**Films with (100) faces: calculated work function and density of states near the Fermi level**

The following table reports the work function and density of states near the Fermi level of 6 films with (100) faces. All values were computed at the PW91 level with SIESTA. These calculations were performed on structures relaxed earlier with PBEsol.

| crystal | crystal structure | film | work function (eV) | DOS within 0.2 eV of the Fermi level (states/eV per atom) |
|---|---|---|---|---|
| Al3Cu4(100) | C2/m | 4.2 Å | 4.26 | 0.389 |
| ZrHfSi2(100) | Pmn2_1 | 5.6 Å | 3.55 | 0.396 |
| WP2(100) | C2/m | 7.4 Å | 4.60 | 0.496 |
| CoPtSi2(100) | Pmn2_1 | 5.1 Å | 4.67 | 0.507 |
| CoPtSiGe(100) | Pmn2_1 | 5.2 Å | 4.63 | 0.574 |
| Sc3CoC4(100) | Immm | 3.4 Å | 2.03 | 0.842 |

Of all entries, CoPtSi2(100) shows the largest work function, 4.67 eV, and Sc3CoC4(100) the smallest, 2.03 eV. No clear relation between the density of states near the Fermi level and the work function is apparent in these data.